Scope: 11 crystals that contain zinc. Quantities: formation energy and mean nearest-neighbour distance. All were calculated with PET-OMAD-S in UPET. The calculations say nothing about whether all these crystals can be made. Some exist only on paper.

```
crystal           structure  formation energy (eV/atom)  mean nearest-neighbour distance (Å)
LuZnSn         half-Heusler                     -0.3962                               2.7965
Zn3Cd5Te8                Cm                     -0.3789                               2.7014
SrZnGaPt                R3m                     -0.6069                               2.6917
Zn2PbSbP               P4mm                      0.0792                               2.6660
Zn2Ag              P6_3/mmc                     -0.0655                               2.6051
ZnBeCd4Te4Se2          P3m1                     -0.3819                               2.5921
Zn2SnPbSb2As2            P1                      0.0187                               2.5588
Zn2Cd4Se3S3              Pc                     -0.6222                               2.4564
ZnIn2S4                 I-4                     -0.6425                               2.3764
ZnSiAs2                P3m1                     -0.0696                               2.3651
Zn5Hg3S8                 Pm                     -0.5651                               2.3565
```

In this table the mean nearest-neighbour distance and the formation energy show no clear relation. Zn2PbSbP has the highest formation energy in the table, at 0.0792 eV/atom. ZnIn2S4 has the lowest, at -0.6425 eV/atom.